# Table of mean nearest-neighbour distance, elastic constant C12 and density: crystals that contain calcium

For 8 crystals that contain calcium, the mean nearest-neighbour distance, elastic constant C12 and density below were computed with SevenNet-l3i5+D3(BJ) using SevenNet.

```
crystal             mean nearest-neighbour distance (Å)  C12 (GPa)  density (g/cm³)
BaCaSn2O6 (P4/mmm)                               2.2063         87            6.146
Ca2TaAlO6 (P4/mmm)                               2.0390         99            5.473
CaPb2I6 (P3m1)                                   3.1994         10            5.460
CaIn2Te4 (I-4)                                   2.8658         18            5.389
Ca2TiMnO6 (P4/mmm)                               2.0528        115            4.171
Ca2TiSiO6 (P4/mmm)                               1.9658        101            4.019
Ca4PdS6 (R-3c)                                   2.5700         46            3.362
Ca4Al6SO12 (I-43m)                               1.8932         77            2.457
```

Ca2TiMnO6 has the highest elastic constant C12 in the table, 115 GPa, and CaPb2I6 the lowest, 10 GPa. Broadly, elastic constant C12 and mean nearest-neighbour distance run opposite, so a higher elastic constant C12 usually means a smaller mean nearest-neighbour distance.

Compare Ca2TiMnO6 and Ca4Al6SO12: the elastic constant C12 is 115 GPa against 77 GPa, so higher for Ca2TiMnO6, but the mean nearest-neighbour distance of Ca2TiMnO6, 2.0528 Å, is larger than the 1.8932 Å of Ca4Al6SO12. For the 5 crystals that contain oxygen, the elastic constant C12 averages 96 GPa. For the others it averages 25 GPa.